## Computed Grüneisen parameter and longitudinal speed of sound for elemental crystals

Each row of the table is one of 16 elemental crystals. The columns give the Grüneisen parameter and longitudinal speed of sound. These are results of r2SCAN calculations in VASP.

```
crystal  structure  Grüneisen parameter at 300 K  longitudinal speed of sound (km/s)
Au             fcc                         3.542                                3.12
Pb             fcc                         3.046                                2.33
Rh            R-3m                         2.383                                6.05
Rh        P6_3/mmc                         2.375                                6.18
Rh             fcc                         2.366                                6.36
Pd        P6_3/mmc                         2.358                                4.32
Mn             fcc                         2.146                                7.50
Ru             hcp                         2.131                                7.09
Cu            R-3m                         2.051                                5.10
Cu        P6_3/mmc                         2.035                                5.04
Nb           Fd-3m                         1.524                                5.42
Te          P3_121                         0.985                                2.32
Ge         diamond                         0.801                                5.28
Ge        P4_32_12                         0.733                                4.89
Sn            Cmcm                         0.487                                3.53
Si            Cmcm                         0.324                                8.49
```

In this table the longitudinal speed of sound and the Grüneisen parameter show no clear relation. Compare Pb with Te. The longitudinal speed of sound is almost equal, 2.33 km/s against 2.32 km/s. The Grüneisen parameter is not, 3.046 against 0.985.